# Computed density, band gap, volume per atom and formation energy across crystals of space group Imm2 that contain tin

For 14 crystals of space group Imm2 that contain tin, the density, band gap, volume per atom and formation energy were calculated with PBE using GPAW 26.7.0. The results are given below. Volumes calculated with PBE are typically a little larger than measured ones, so the densities are somewhat low.

| crystal | density (g/cm³) | band gap (eV) | volume per atom (Å³) | formation energy (eV/atom) |
|---|---|---|---|---|
| Si4GeSn | 3.6 | 0.329 | 23.310 | 0.10 |
| SnPb4SeS4 | 7.1 | 0.183 | 27.183 | -0.52 |
| TiSnPb2O6 | 8.3 | 2.446 | 13.619 | -1.82 |
| SrAl2SnO6 | 5.5 | 1.315 | 10.845 | -2.44 |
| GeSn | 5.3 | 0.000 | 29.821 | 0.06 |
| Si3GeSn2 | 4.2 | 0.000 | 25.781 | 0.13 |
| TiSnAs2S2 | 5.2 | 0.000 | 20.359 | -0.42 |
| Si2Sn | 3.9 | 0.280 | 25.118 | 0.12 |
| Ge9Sn | 5.1 | 0.000 | 25.091 | 0.02 |
| Si2Ge3Sn | 4.5 | 0.222 | 24.351 | 0.05 |
| Zr3Sn3N8 | 6.4 | 0.951 | 13.672 | -0.58 |
| Si4SnC5 | 4.2 | 0.928 | 11.542 | 0.01 |
| SiGe2Sn | 4.7 | 0.000 | 25.752 | 0.08 |
| TiSnAs2Se2 | 5.9 | 0.000 | 22.289 | -0.37 |

Averaged over the 6 crystals that contain germanium, the band gap is 0.092 eV, against 0.763 eV for the rest. Across the table, the volume per atom generally falls as the band gap rises. The tendency does not hold for Si2Sn and TiSnAs2S2. Although Si2Sn has the larger band gap, 0.280 eV compared with 0.000 eV, its volume per atom of 25.118 Å³ is larger than the 20.359 Å³ of TiSnAs2S2. One more deviation occurs between SnPb4SeS4 and Ge9Sn. Despite the larger band gap of SnPb4SeS4 (0.183 eV, compared with 0.000 eV for Ge9Sn), its volume per atom is larger: 27.183 Å³ against 25.091 Å³.